### Films that contain oxygen compared by ionisation energy, electron affinity and band gap

What this table holds is the ionisation energy, electron affinity and band gap of 11 films that contain oxygen. None of it is measured: every value comes from PBEsol calculations run in CP2K 2026.2. All crystal structures had been relaxed with PBE before these calculations were run.

```
crystal          crystal structure    film  ionisation energy (eV)  electron affinity (eV)  band gap (eV)
Al2O3(100)                    C2/m  17.4 Å                   6.833                     2.7          4.090
BaSrZrHfO6(100)                I-4   5.9 Å                   4.989                     1.4          3.589
Lu2O3(0001)                  P-3m1  11.5 Å                   6.507                     3.0          3.517
Ba2HfO4(001)                I4/mmm  13.5 Å                   3.700                     0.8          2.925
RbBiO2(001)                   C2/c  10.1 Å                   4.358                     2.3          2.052
SiO2(010)                       Cc   8.8 Å                   6.681                     4.9          1.791
ZnSnO3(0001)                   R-3  14.3 Å                   7.036                     5.5          1.557
PbSbClO2(100)                 Cmcm   8.5 Å                   5.950                     4.6          1.331
Cu2O(111)                    Pn-3m   5.0 Å                   5.446                     4.7          0.711
KAlMo2O8(10-10)              P-3m1   9.7 Å                   6.351                     5.8          0.563
AgIO4(110)                   I-42m  14.7 Å                   6.765                     6.4          0.352
```

If you run down the column, Al2O3(100) has the largest band gap at 4.090 eV, and AgIO4(110) has the smallest at 0.352 eV. On the whole, the larger the electron affinity, the smaller the band gap, as a rule rather than without fail. The tendency does not hold for every pair. Al2O3(100) has the larger electron affinity (2.7 eV against 0.8 eV for Ba2HfO4(001)), yet its band gap of 4.090 eV is larger than that of Ba2HfO4(001), at 2.925 eV.